Listed below are 14 crystals that contain ruthenium with their density and mean nearest-neighbour distance, as obtained from PBE calculations in Quantum ESPRESSO 7.5. The mean atomic mass is not a calculated result but follows directly from the chemical formula.

```
crystal,mean atomic mass (u),density (g/cm³),mean nearest-neighbour distance (Å)
RhRu11 (Pmm2),101.2,12.21,2.6463
Ru3Mo (P-6m2),99.8,11.63,2.6803
RuMo (P3m1),98.5,11.00,2.6902
RuGe (P2_13),86.8,9.87,2.4663
RbRuMoAs2 (I-4m2),86.5,6.12,2.7429
CoNiRu2 (P-6m2),79.9,10.68,2.5473
MnCo9PtRu (P3m1),73.5,10.34,2.5418
HfIrRu2O8 (Pmmm),58.4,8.57,1.9956
Nb3Ru2C2N3 (Amm2),54.7,8.54,2.1945
Zr3RuN4 (P-6m2),53.8,7.69,2.2543
Co2PtRuSi8 (R3m),53.2,6.22,2.3422
La2TiRuO6 (P4/mmm),52.3,6.97,2.1170
NbRu3O8 (R-3),43.7,7.24,2.0124
V3RuO6 (R3m),35.0,2.84,1.7576
```

In general, a higher mean atomic mass goes with a higher density in this table, although the relation does not hold for every pair. An exception to this tendency is RbRuMoAs2: its mean atomic mass is higher than that of Nb3Ru2C2N3 (86.5 u against 54.7 u), yet its density is lower (6.12 g/cm³ against 8.54 g/cm³). Although the atoms of RbRuMoAs2 are heavier, it is the less dense of the two because they take up more room: 23.478 Å³ per atom against 10.634 Å³ for Nb3Ru2C2N3.